## Calculated mean nearest-neighbour distance and surface energy of films with (110) faces

The table lists the mean nearest-neighbour distance and surface energy of 13 films with (110) faces, all calculated with rigid-ion Morse in LAMMPS 22 Jul 2025.

```json
[
  {"crystal": "BaSrO2(110)", "crystal structure": "P4/mmm", "film": "8.0 Å", "mean nearest-neighbour distance (Å)": 2.61, "surface energy (J/m²)": 0.54},
  {"crystal": "SnO2(110)", "crystal structure": "rutile", "film": "10.1 Å", "mean nearest-neighbour distance (Å)": 2.01, "surface energy (J/m²)": 1.94},
  {"crystal": "SiO2(110)", "crystal structure": "rutile", "film": "15.0 Å", "mean nearest-neighbour distance (Å)": 1.74, "surface energy (J/m²)": 1.89},
  {"crystal": "ZrSiO4(110)", "crystal structure": "I4_1/amd", "film": "4.6 Å", "mean nearest-neighbour distance (Å)": 1.70, "surface energy (J/m²)": 2.25},
  {"crystal": "TiSnO4(110)", "crystal structure": "I4_1md", "film": "9.5 Å", "mean nearest-neighbour distance (Å)": 1.92, "surface energy (J/m²)": 1.97},
  {"crystal": "ZrTiO4(110)", "crystal structure": "Pmc2_1", "film": "7.2 Å", "mean nearest-neighbour distance (Å)": 1.89, "surface energy (J/m²)": 0.82},
  {"crystal": "GeSnO4(110)", "crystal structure": "I4_1md", "film": "9.4 Å", "mean nearest-neighbour distance (Å)": 1.84, "surface energy (J/m²)": 1.96},
  {"crystal": "ZnO(110)", "crystal structure": "zinc blende", "film": "8.1 Å", "mean nearest-neighbour distance (Å)": 1.92, "surface energy (J/m²)": 1.29},
  {"crystal": "SnSiO4(110)", "crystal structure": "I4_1/amd", "film": "9.3 Å", "mean nearest-neighbour distance (Å)": 1.69, "surface energy (J/m²)": 2.13},
  {"crystal": "MnNiO2(110)", "crystal structure": "P4/mmm", "film": "8.7 Å", "mean nearest-neighbour distance (Å)": 2.12, "surface energy (J/m²)": 0.97},
  {"crystal": "Mg4ZnO5(110)", "crystal structure": "I4/mmm", "film": "4.2 Å", "mean nearest-neighbour distance (Å)": 2.10, "surface energy (J/m²)": 1.07},
  {"crystal": "MgZnO2(110)", "crystal structure": "P4/mmm", "film": "12.6 Å", "mean nearest-neighbour distance (Å)": 2.10, "surface energy (J/m²)": 1.05},
  {"crystal": "GeO2(110)", "crystal structure": "rutile", "film": "15.7 Å", "mean nearest-neighbour distance (Å)": 1.85, "surface energy (J/m²)": 1.92}
]
```

Crystals with a larger mean nearest-neighbour distance tend to have a lower surface energy. TiSnO4(110) and SiO2(110) run against this trend: TiSnO4(110) has the larger mean nearest-neighbour distance (1.92 Å against 1.74 Å), yet its surface energy is higher, 1.97 J/m² against 1.89 J/m². A further exception involves SnO2(110) and ZrTiO4(110). The mean nearest-neighbour distance of SnO2(110) is larger than that of ZrTiO4(110) (2.01 Å versus 1.89 Å), but the surface energy of SnO2(110), at 1.94 J/m², is higher than the 0.82 J/m² of ZrTiO4(110). The mean nearest-neighbour distance hardly separates TiSnO4(110) from ZrTiO4(110), at 1.92 Å and 1.89 Å, while the surface energy does, at 1.97 J/m² and 0.82 J/m². The mean nearest-neighbour distance ranges from 1.69 Å for SnSiO4(110) to 2.61 Å for BaSrO2(110).